**Density and volume per atom for a set of crystals of the WC type that contain tungsten**

Values of density and volume per atom for 11 crystals of the WC type that contain tungsten are given below. They were calculated with VASP 6.6.1 at the PBE level. The mean atomic mass is not a calculated result. It follows from the formula.

```json
[
  {"crystal": "HfW", "density (g/cm³)": 16.0, "mean atomic mass (u)": 181.2, "volume per atom (Å³)": 18.9},
  {"crystal": "WBi", "density (g/cm³)": 15.4, "mean atomic mass (u)": 196.4, "volume per atom (Å³)": 21.1},
  {"crystal": "CuW", "density (g/cm³)": 14.3, "mean atomic mass (u)": 123.7, "volume per atom (Å³)": 14.4},
  {"crystal": "TbW", "density (g/cm³)": 13.5, "mean atomic mass (u)": 171.4, "volume per atom (Å³)": 21.1},
  {"crystal": "CrW", "density (g/cm³)": 13.3, "mean atomic mass (u)": 117.9, "volume per atom (Å³)": 14.8},
  {"crystal": "WGe", "density (g/cm³)": 13.2, "mean atomic mass (u)": 128.2, "volume per atom (Å³)": 16.1},
  {"crystal": "NbW", "density (g/cm³)": 13.1, "mean atomic mass (u)": 138.4, "volume per atom (Å³)": 17.5},
  {"crystal": "WTe", "density (g/cm³)": 12.5, "mean atomic mass (u)": 155.7, "volume per atom (Å³)": 20.6},
  {"crystal": "ScW", "density (g/cm³)": 10.3, "mean atomic mass (u)": 114.4, "volume per atom (Å³)": 18.5},
  {"crystal": "LiW", "density (g/cm³)": 10.0, "mean atomic mass (u)": 95.4, "volume per atom (Å³)": 15.8},
  {"crystal": "MgW", "density (g/cm³)": 9.9, "mean atomic mass (u)": 104.1, "volume per atom (Å³)": 17.4}
]
```

Where the volume per atom is larger, the mean atomic mass is mostly higher too. The tendency does not hold for ScW and WGe. Here ScW has the larger volume per atom, 18.5 Å³ against 16.1 Å³, but a lower mean atomic mass, 114.4 u against 128.2 u.